This section looks at 9 point defects in crystals that contain oxygen. For each of them, the maximum atomic spin moment and maximum gap near the Fermi level were calculated with HLE17, using VASP 6.6.1. The crystal structures used here had been relaxed beforehand with a different method, r2SCAN.

```
crystal	crystal structure	defect	max. spin moment of an atom (μB)	max. gap near the Fermi level (eV)
SrO2	Cmcm	K-doped, cell of 36 atoms	0.22	3.61
Sr2NbAlO6	Fm-3m	Ge-doped, cell of 40 atoms	0.24	3.03
SiO2	rutile	6.25% H	0.24	4.01
CdSiSnO5	C2/c	Al-doped, cell of 32 atoms	0.25	2.94
ScNbO4	P2/c	Sn-doped, cell of 48 atoms	0.29	3.24
BeO	wurtzite	middle pair of P dopants, cell of 32 atoms	0.39	3.75
BiVO4	I4_1/amd	W-doped, cell of 36 atoms	0.52	2.42
V2O5	Pmmn	As-doped, cell of 28 atoms	1.31	0.76
YCuO2	R-3m	Co-doped, cell of 28 atoms	1.97	2.25
```

On the whole, the maximum gap near the Fermi level tends to be smaller where the maximum atomic spin moment is larger. BeO (middle pair of P dopants) departs from this tendency: its maximum atomic spin moment is larger than that of Ge-doped Sr2NbAlO6 (0.39 μB against 0.24 μB), yet its maximum gap near the Fermi level is larger (3.75 eV against 3.03 eV). Among these crystals, the maximum gap near the Fermi level is largest for SiO2 with 6.25% H (4.01 eV) and smallest for As-doped V2O5 (0.76 eV).